## Crystals with the spinel structure: bulk modulus and lattice parameter a

Below you will find 14 crystals with the spinel structure. Their bulk modulus and lattice parameter a were computed with r2SCAN in VASP.

```json
[
  {"crystal": "Y2CdSe4", "bulk modulus (GPa)": 58, "a (Å)": 11.7346},
  {"crystal": "In2CdSe4", "bulk modulus (GPa)": 61, "a (Å)": 11.4468},
  {"crystal": "HgAl2Se4", "bulk modulus (GPa)": 71, "a (Å)": 10.8915},
  {"crystal": "Al2CdSe4", "bulk modulus (GPa)": 72, "a (Å)": 10.8646},
  {"crystal": "Cr2CdSe4", "bulk modulus (GPa)": 74, "a (Å)": 10.8100},
  {"crystal": "Cd2SnO4", "bulk modulus (GPa)": 148, "a (Å)": 9.2181},
  {"crystal": "Mg2SnO4", "bulk modulus (GPa)": 161, "a (Å)": 8.5667},
  {"crystal": "MgGa2O4", "bulk modulus (GPa)": 187, "a (Å)": 8.3508},
  {"crystal": "Mg2SiO4", "bulk modulus (GPa)": 196, "a (Å)": 8.0520},
  {"crystal": "MgAl2O4", "bulk modulus (GPa)": 204, "a (Å)": 8.0777},
  {"crystal": "SiSn2N4", "bulk modulus (GPa)": 230, "a (Å)": 8.6067},
  {"crystal": "Zr2SiN4", "bulk modulus (GPa)": 241, "a (Å)": 8.7142},
  {"crystal": "Hf2SiN4", "bulk modulus (GPa)": 257, "a (Å)": 8.6247},
  {"crystal": "Ge2SiN4", "bulk modulus (GPa)": 275, "a (Å)": 8.0615}
]
```

The highest bulk modulus in the table belongs to Ge2SiN4 (275 GPa). The lowest bulk modulus belongs to Y2CdSe4 (58 GPa). If you compare pairs of crystals, the one with the higher bulk modulus mostly has the smaller lattice parameter a.

The tendency does not hold for Zr2SiN4 and MgGa2O4. The bulk modulus of Zr2SiN4 is 241 GPa and that of MgGa2O4 is 187 GPa, but the lattice parameter a of Zr2SiN4 (8.7142 Å) is larger than that of MgGa2O4 (8.3508 Å). Crystals that contain selenium (5 of them) have a mean bulk modulus of 67 GPa, whereas the other crystals average 211 GPa.